Crystals of space group P-6m2: elastic constant C11 and Young's modulus

Here are 16 crystals of space group P-6m2 with their elastic constant C11 and Young's modulus. The values come from MACE-MPA-0 calculations run in MACE.

```
crystal     C11 (GPa)  Young's modulus (GPa)
Cd4As2Se           59                     30
CaMg4Ta            75                     31
Zn3Au              90                     61
Fe4Sb2TeSe        113                    102
Ga2CuAuO4         182                    122
GaInCu2Pd2        195                     95
Cu6AgPt           201                    114
VPd4Ge            207                     80
Ga2InCuO4         217                    145
Al5CuRu4          238                    191
Ni6WMo            330                    233
HfTaNb2C4         394                    221
RuMoCN            411                    235
CoNiRu2           428                    319
TiMo3C4           561                    355
ZrW4C5            697                    487
```

The Young's modulus runs from 30 GPa for Cd4As2Se up to 487 GPa for ZrW4C5. There is a rough trend. A higher elastic constant C11 usually comes with a higher Young's modulus. VPd4Ge and Ga2CuAuO4 go against this. VPd4Ge has the higher elastic constant C11 of the two (207 GPa against 182 GPa), yet its Young's modulus is lower: 80 GPa against 122 GPa. Mean Young's modulus: 324 GPa for the 4 crystals that contain carbon, 127 GPa for all others.